The table lists maximum shift of a host atom, maximum atomic spin moment and gap between filled and empty levels for 6 point defects in crystals that contain nitrogen. I calculated all values with PBEsol in the unnamed code.

| crystal | crystal structure | defect | max. shift of a host atom (Å) | max. spin moment of an atom (μB) | gap between filled and empty levels (eV) |
|---|---|---|---|---|---|
| Sc2Al2InN5 | R3m | In vacancy, cell of 39 atoms | 0.11 | 0.2 | 0.000 |
| GaAlN2 | P3m1 | Ga-on-N antisite (next to 3 Al and 1 Ga), cell of 36 atoms | 0.34 | 0.2 | 0.251 |
| AlBN2 | Pmc2_1 | H interstitial, cell of 65 atoms | 0.71 | 0.1 | 0.750 |
| Al2GaInN4 | Cm | Ga vacancy (site 1 of 2), cell of 31 atoms | 0.32 | 0.5 | 0.000 |
| Li2MnN2 | P-3m1 | N vacancy, cell of 44 atoms | 0.12 | 2.5 | 0.000 |
| AlN | zinc blende | Al vacancy, cell of 53 atoms | 0.22 | 0.4 | 0.035 |

A larger maximum shift of a host atom tends to go with a larger gap between filled and empty levels, though not in every case. Compare the Ga vacancy in Al2GaInN4 and the Al vacancy in AlN. The maximum shift of a host atom of the Ga vacancy in Al2GaInN4 is larger (0.32 Å against 0.22 Å), but its gap between filled and empty levels, 0.000 eV, is smaller than that of the Al vacancy in AlN, 0.035 eV.